Mean nearest-neighbour distance and density across crystals of three elements, calculated values

The mean nearest-neighbour distance and density of 12 crystals of three elements are tabulated below. I obtained them from calculations with MACE-MPA-0+D3(BJ), carried out in MACE. Unlike the calculated columns, the mean atomic mass needs nothing beyond the formula.

<table>
<tr><th>crystal</th><th>structure</th><th>mean nearest-neighbour distance (Å)</th><th>density (g/cm³)</th><th>mean atomic mass (u)</th></tr>
<tr><td>Bi2Te2Se</td><td>P2/m</td><td>2.99</td><td>7.7</td><td>150</td></tr>
<tr><td>CdHg2Se3</td><td>P3m1</td><td>2.67</td><td>7.0</td><td>125</td></tr>
<tr><td>Hg5SeS4</td><td>I-4m2</td><td>2.58</td><td>7.5</td><td>121</td></tr>
<tr><td>GeSbTe3</td><td>R-3</td><td>2.68</td><td>6.2</td><td>115</td></tr>
<tr><td>CsAuCl3</td><td>I4/mmm</td><td>2.63</td><td>4.8</td><td>87</td></tr>
<tr><td>W3MoS8</td><td>Cm</td><td>2.41</td><td>7.1</td><td>75</td></tr>
<tr><td>Sn4Se3S5</td><td>Cm</td><td>2.61</td><td>5.2</td><td>73</td></tr>
<tr><td>Al2SbP</td><td>R3m</td><td>2.43</td><td>3.6</td><td>52</td></tr>
<tr><td>GeSnO4</td><td>I-4</td><td>1.80</td><td>3.7</td><td>43</td></tr>
<tr><td>MgZn5O6</td><td>Cm</td><td>1.98</td><td>5.1</td><td>37</td></tr>
<tr><td>Sc3GaN4</td><td>Cmmm</td><td>2.19</td><td>5.0</td><td>33</td></tr>
<tr><td>TiGeO4</td><td>P312</td><td>1.76</td><td>2.5</td><td>31</td></tr>
</table>

The mean nearest-neighbour distance ranges from 1.76 Å for TiGeO4 to 2.99 Å for Bi2Te2Se. Mean atomic mass and mean nearest-neighbour distance broadly move together. Most crystals with a higher mean atomic mass also have a larger mean nearest-neighbour distance. I find that Hg5SeS4 and CsAuCl3 break the tendency. Hg5SeS4 has the higher mean atomic mass (121 u to 87 u), while its mean nearest-neighbour distance, 2.58 Å, is smaller than that of CsAuCl3, 2.63 Å.